**Table of electron affinity and band gap: films that contain hafnium**

This page collects calculated values of electron affinity and band gap for 10 films that contain hafnium. All calculations were carried out in CP2K with PBE. All calculations start from structures relaxed with PBEsol.

| crystal | crystal structure | film | electron affinity (eV) | band gap (eV) |
|---|---|---|---|---|
| CaHfO2F2(11-20) | R3m | 7.4 Å | 1.4 | 4.3 |
| Cs2HfS3(010) | P2_1/m | 7.7 Å | 1.7 | 2.6 |
| Y2HfGeO7(010) | Cm | 13.9 Å | 1.9 | 3.7 |
| Li2HfO3(010) | C2/c | 8.9 Å | 2.3 | 3.3 |
| HfTiO4(010) | Pc | 4.7 Å | 4.0 | 3.8 |
| HfCdO3(11-20) | R3c | 8.3 Å | 4.0 | 2.3 |
| HfSe2(001) | P2_1/c | 12.9 Å | 4.4 | 1.0 |
| ZrHfS4(010) | P2_1/m | 7.5 Å | 4.4 | 1.2 |
| ZrHfSe4(100) | I-4m2 | 5.3 Å | 5.1 | 0.8 |
| Hf3SnO8(001) | Immm | 10.2 Å | 5.3 | 1.8 |

The largest electron affinity in the table belongs to Hf3SnO8(001) (5.3 eV), and the smallest to CaHfO2F2(11-20) (1.4 eV). A larger electron affinity usually goes with a smaller band gap in this table. A case that does not fit is the comparison of HfTiO4(010) (electron affinity 4.0 eV, band gap 3.8 eV) with Cs2HfS3(010) (electron affinity 1.7 eV, band gap 2.6 eV), where the larger electron affinity is accompanied by a larger band gap.